## The elastic constant C12 and formation energy of crystals that contain antimony

We calculate the elastic constant C12 and formation energy of 6 crystals that contain antimony with r2SCAN in VASP, and the following table reports the results. Unlike the other columns, the mean atomic mass requires no calculation, since the formula determines it.

```
crystal          structure  mean atomic mass (u)  C12 (GPa)  formation energy (eV/atom)
CdSiSb2              I-42d                 96.00      37.92                        0.02
In4SbAs3             P-43m                100.73      41.37                       −0.34
Nb3Sb                Pm-3n                100.12     105.49                       −0.36
Ga4SbAs3             P-43m                 78.18      46.57                       −0.37
Al4SbAs3             P-43m                 56.81      51.01                       −0.51
NaSbO3    cubic perovskite                 38.55      64.70                       −1.72
```

A higher formation energy tends to go with a lower elastic constant C12 in this table. Nb3Sb and Al4SbAs3 depart from the trend. With a formation energy of −0.36 eV/atom, Nb3Sb exceeds Al4SbAs3 (−0.51 eV/atom), yet the elastic constant C12 of Nb3Sb, 105.49 GPa, is higher than that of Al4SbAs3, 51.01 GPa.

Averaged over the 3 crystals that contain arsenic, the elastic constant C12 is 46.32 GPa. For the rest of the table it is 69.37 GPa. In the series Al4SbAs3 51.01 GPa, Ga4SbAs3 46.57 GPa, In4SbAs3 41.37 GPa, one element descends its group and the elastic constant C12 declines with every substitution.